## Density of states near the Fermi level and mean nearest-neighbour distance of crystals of the CsCl type, as calculated

What you see in the table are the density of states near the Fermi level and mean nearest-neighbour distance of 8 crystals of the CsCl type, calculated with PBE+SOC using VASP. We didn't compute the mean atomic mass. It is set by the formula of each crystal.

```
crystal  DOS within 0.2 eV of the Fermi level (states/eV per atom)  mean nearest-neighbour distance (Å)  mean atomic mass (u)
AlCo                                                          0.45                                2.470                    43
AlNi                                                          0.43                                2.506                    43
AlCu                                                          0.35                                2.594                    45
VRu                                                           1.64                                2.601                    76
TiRu                                                          0.27                                2.668                    74
NbRu                                                          1.65                                2.754                    97
HfRu                                                          0.22                                2.808                   140
ZrRu                                                          0.31                                2.832                    96
```

The mean nearest-neighbour distance is largest for ZrRu (2.832 Å) and smallest for AlCo (2.470 Å). In general, a larger mean nearest-neighbour distance comes with a higher mean atomic mass in this table, with some exceptions. Not every pair fits. For TiRu the mean nearest-neighbour distance is 2.668 Å and for VRu it is 2.601 Å, so TiRu is ahead there. Its mean atomic mass, however, is lower: 74 u for TiRu, 76 u for VRu.